## Table of outward shift of the neighbours, maximum shift of a host atom, defect formation energy and maximum gap near the Fermi level for aluminium vacancies

Calculated values of outward shift of the neighbours, maximum shift of a host atom, defect formation energy and maximum gap near the Fermi level for 15 aluminium vacancies follow. Method: PBE. Program: unnamed code.

| crystal | crystal structure | defect | mean outward shift of neighbours (Å) | max. shift of a host atom (Å) | defect formation energy (eV) | max. gap near the Fermi level (eV) |
|---|---|---|---|---|---|---|
| Al2Ga3As5 | R3m | Al vacancy (site 2 of 2), cell of 39 atoms | -0.160 | 0.3 | 3.555 | 0.330 |
| AlGaIn2N4 | Pm | Al vacancy, cell of 31 atoms | 0.331 | 0.4 | 8.820 | 0.445 |
| ZnAl2Se4 | I-4 | Al vacancy (site 1 of 2), cell of 34 atoms | -0.436 | 0.9 | 3.827 | 0.473 |
| Al5AsP4 | R3m | Al vacancy (site 3 of 5), cell of 69 atoms | 0.015 | 0.0 | 5.048 | 1.101 |
| AlCuSiSe4 | I-4 | Al vacancy, cell of 34 atoms | -0.397 | 0.6 | 3.572 | 1.199 |
| Al2GaP3 | Cm | Al vacancy (site 4 of 4), cell of 23 atoms | 0.296 | 0.9 | 3.888 | 1.347 |
| Al3As2P | Imm2 | Al vacancy (next to 2 As and 2 P), cell of 29 atoms | -0.063 | 0.1 | 4.568 | 1.365 |
| MnAl2O4 | spinel | Al vacancy, cell of 27 atoms | 0.248 | 0.3 | 6.588 | 1.555 |
| AlInO3 | R3m | Al vacancy, cell of 34 atoms | 0.295 | 0.4 | 10.747 | 1.916 |
| MgAlInO4 | R3m | Al vacancy, cell of 27 atoms | 0.206 | 0.4 | 11.216 | 2.176 |
| TaNbAl2O8 | Pnc2 | Al vacancy (site 2 of 2), cell of 47 atoms | 0.178 | 0.3 | 11.465 | 2.979 |
| Al3InO6 | R3 | Al vacancy (site 1 of 3), cell of 39 atoms | 0.222 | 0.4 | 11.206 | 3.140 |
| ScAl2InO6 | R3 | Al vacancy (site 2 of 2), cell of 39 atoms | 0.191 | 0.2 | 11.695 | 3.316 |
| YAlO3 | R32 | Al vacancy, cell of 39 atoms | 0.287 | 1.2 | 8.856 | 3.987 |
| Al2O3 | R-3c | Al vacancy, cell of 39 atoms | 0.163 | 0.2 | 11.625 | 5.497 |

The largest maximum gap near the Fermi level belongs to the Al vacancy in Al2O3 (5.497 eV), the smallest maximum gap near the Fermi level to the Al vacancy in Al2Ga3As5 (0.330 eV). Maximum gap near the Fermi level and defect formation energy tend to rise together: a larger maximum gap near the Fermi level mostly means a higher defect formation energy. The Al vacancy in Al2GaP3 and the Al vacancy in AlGaIn2N4 run against the tendency. The Al vacancy in Al2GaP3 has the larger maximum gap near the Fermi level, 1.347 eV against 0.445 eV, yet the lower defect formation energy, 3.888 eV against 8.820 eV. The maximum gap near the Fermi level averages 3.071 eV among the 8 crystals that contain oxygen and 0.894 eV among the others.

Each defect is neutral, and its energy is for exchange of atoms with the pure elements.